## A survey of minimum direct gap, ionisation energy and electron affinity in sheets that contain selenium

Calculations with PBE+D3 in VASP 6.6.1 supplied the minimum direct gap, ionisation energy and electron affinity for the 9 sheets that contain selenium listed here. The geometries were not optimised in these calculations but taken from an earlier relaxation with PBE+D3(BJ).

```
crystal,form,minimum direct gap (eV),ionisation energy (eV),electron affinity (eV)
InSe,4 layers,1.35,5.420,4.1
GaSe,4 layers,1.11,5.188,4.1
Sb4Se3S3,single layer,0.83,5.492,4.9
BiSbTe2Se,3 layers,0.32,4.845,4.5
Bi2Te2Se,"parallel, Te over Bi",0.69,5.116,4.5
InCuP2Se6,2 layers,0.81,5.647,4.8
AlAuSe2,2 layers,0.53,4.808,4.3
MgSbSe3,3 layers,1.08,5.882,5.0
GeSnSe4,single layer,0.39,5.717,5.5
```

As a rule, though not without exceptions, the electron affinity rises with the ionisation energy. The tendency does not hold everywhere. For InSe, the ionisation energy is 5.420 eV, above the 4.845 eV of BiSbTe2Se, but the electron affinity of InSe, 4.1 eV, is smaller than that of BiSbTe2Se, 4.5 eV.